**Calculated shear modulus, volume per atom and density of crystals of three elements**

Each row holds one of 15 crystals of three elements. The columns give the shear modulus, volume per atom and density, calculated with EAM in LAMMPS.

```json
[
  {"crystal": "AlCo2Cu (P3m1)", "shear modulus (GPa)": 36.55, "volume per atom (Å³)": 12.35, "density (g/cm³)": 7.00},
  {"crystal": "Fe2NiAg (P3m1)", "shear modulus (GPa)": 37.57, "volume per atom (Å³)": 13.24, "density (g/cm³)": 8.73},
  {"crystal": "ZrTiCu2 (P4mm)", "shear modulus (GPa)": 40.37, "volume per atom (Å³)": 15.34, "density (g/cm³)": 7.20},
  {"crystal": "CuAu2Pt3 (C2/m)", "shear modulus (GPa)": 48.16, "volume per atom (Å³)": 14.91, "density (g/cm³)": 19.35},
  {"crystal": "FeCo2Pt (P2/m)", "shear modulus (GPa)": 48.62, "volume per atom (Å³)": 11.86, "density (g/cm³)": 12.91},
  {"crystal": "Fe2CoNi2 (Imm2)", "shear modulus (GPa)": 52.74, "volume per atom (Å³)": 11.25, "density (g/cm³)": 8.51},
  {"crystal": "Co6CuPd (Pmm2)", "shear modulus (GPa)": 56.01, "volume per atom (Å³)": 11.73, "density (g/cm³)": 9.27},
  {"crystal": "Fe5Pd4Pt (P4/mmm)", "shear modulus (GPa)": 56.01, "volume per atom (Å³)": 13.24, "density (g/cm³)": 11.29},
  {"crystal": "CoNiPt (Imm2)", "shear modulus (GPa)": 56.78, "volume per atom (Å³)": 12.00, "density (g/cm³)": 14.43},
  {"crystal": "FeCo4Ni (P3m1)", "shear modulus (GPa)": 59.05, "volume per atom (Å³)": 11.16, "density (g/cm³)": 8.69},
  {"crystal": "Fe2Co3Ni3 (Pmc2_1)", "shear modulus (GPa)": 60.58, "volume per atom (Å³)": 11.18, "density (g/cm³)": 8.63},
  {"crystal": "AlFeNi6 (P4/mmm)", "shear modulus (GPa)": 61.53, "volume per atom (Å³)": 11.48, "density (g/cm³)": 7.86},
  {"crystal": "Co2Ni3Cu3 (P4mm)", "shear modulus (GPa)": 66.08, "volume per atom (Å³)": 11.32, "density (g/cm³)": 8.89},
  {"crystal": "Co2NiCu (P2/m)", "shear modulus (GPa)": 68.78, "volume per atom (Å³)": 11.23, "density (g/cm³)": 8.87},
  {"crystal": "Al2CoNi (P2_1)", "shear modulus (GPa)": 74.97, "volume per atom (Å³)": 11.71, "density (g/cm³)": 6.08}
]
```

The highest shear modulus in the table belongs to Al2CoNi, at 74.97 GPa. The lowest belongs to AlCo2Cu, at 36.55 GPa. The shear modulus mostly falls as the volume per atom rises. Crystals with a larger volume per atom usually show a lower shear modulus. Against the trend, the shear modulus of Al2CoNi is higher than that of FeCo4Ni, at 74.97 GPa against 59.05 GPa. This holds although the volume per atom of Al2CoNi is larger, at 11.71 Å³ against 11.16 Å³. The comparison of CuAu2Pt3 with AlCo2Cu gives another counterexample. For volume per atom, the values are 14.91 Å³ for CuAu2Pt3 and 12.35 Å³ for AlCo2Cu, so the volume per atom of CuAu2Pt3 is larger. For shear modulus, the values are 48.16 GPa for CuAu2Pt3 and 36.55 GPa for AlCo2Cu, so the shear modulus of CuAu2Pt3 is higher. The mean shear modulus is 59.79 GPa for the 9 crystals that contain nickel. It is 47.62 GPa for the remaining crystals.